### Crystals of space group Cmcm, maximum zone-centre phonon frequency without LO shift and linear thermal expansion coefficient at 300 K

The maximum zone-centre phonon frequency without LO shift and linear thermal expansion coefficient at 300 K in this table come from PET-OMAD-S calculations in UPET 0.3.1 and cover 10 crystals of space group Cmcm.

| crystal | max. phonon at Γ, no LO shift (cm⁻¹) | linear thermal expansion at 300 K (×10⁻⁶/K) |
|---|---|---|
| BaPb | 103 | 26.98 |
| BaSn | 143 | 16.19 |
| SrPd | 150 | 14.89 |
| CaGe | 218 | 17.74 |
| ZrNi | 218 | 9.89 |
| TiAl2 | 340 | 11.68 |
| HfAl | 390 | 10.73 |
| ZrSi | 394 | 8.43 |
| ZrSi2 | 437 | 8.91 |
| AlMoB | 753 | 7.24 |

The highest maximum zone-centre phonon frequency without LO shift in the table belongs to AlMoB (753 cm⁻¹), the lowest to BaPb (103 cm⁻¹). As a rule, the higher the maximum zone-centre phonon frequency without LO shift, the smaller the linear thermal expansion coefficient at 300 K, although the trend is not strict.

One case against the trend: for CaGe the maximum zone-centre phonon frequency without LO shift is 218 cm⁻¹ and the linear thermal expansion coefficient at 300 K is 17.74 ×10⁻⁶/K, for SrPd the maximum zone-centre phonon frequency without LO shift is 150 cm⁻¹ and the linear thermal expansion coefficient at 300 K is 14.89 ×10⁻⁶/K. The higher maximum zone-centre phonon frequency without LO shift here comes with the larger linear thermal expansion coefficient at 300 K. Averaged over the 3 crystals that contain aluminium, the maximum zone-centre phonon frequency without LO shift is 494 cm⁻¹, against 238 cm⁻¹ for the rest.